Listed here are the minimum direct gap and effective electron mass of 9 crystals that contain hafnium, as obtained from WC calculations run in Quantum ESPRESSO. Before these calculations, all structures were relaxed with PBEsol. The mean atomic mass in the table is not a result of the calculations. It follows directly from the formula.

| crystal | minimum direct gap (eV) | mean atomic mass (u) | electron mass (mₑ) |
|---|---|---|---|
| HfGeO4 (P-42_1m) | 2.5 | 52.52 | 0.42 |
| ZrHf2Si3O12 (P1) | 4.8 | 40.25 | 2.41 |
| Hf2ZnCdO6 (R3) | 3.5 | 63.08 | 0.40 |
| Hf2Pb3O7 (I4/mmm) | 2.0 | 90.88 | 0.38 |
| Mg2HfSiO6 (Cc) | 4.8 | 35.12 | 0.44 |
| HfTi2SnO8 (P2) | 3.2 | 43.41 | 1.27 |
| BaHfS3 (P4mm) | 0.9 | 82.40 | 0.21 |
| HfO2 (P2_1/c) | 4.1 | 70.16 | 1.25 |
| Ca2HfSnO6 (Amm2) | 3.3 | 47.34 | 0.37 |

No crystal in the table exceeds the effective electron mass of ZrHf2Si3O12, which is 2.41 mₑ, and none falls below that of BaHfS3, which is 0.21 mₑ. If one sorts the crystals by effective electron mass, the minimum direct gap mostly increases along with it: a larger effective electron mass tends to come with a larger minimum direct gap. Compare HfGeO4 with Ca2HfSnO6. The effective electron mass of HfGeO4 is larger (0.42 mₑ against 0.37 mₑ), while its minimum direct gap is smaller (2.5 eV against 3.3 eV), contrary to the tendency.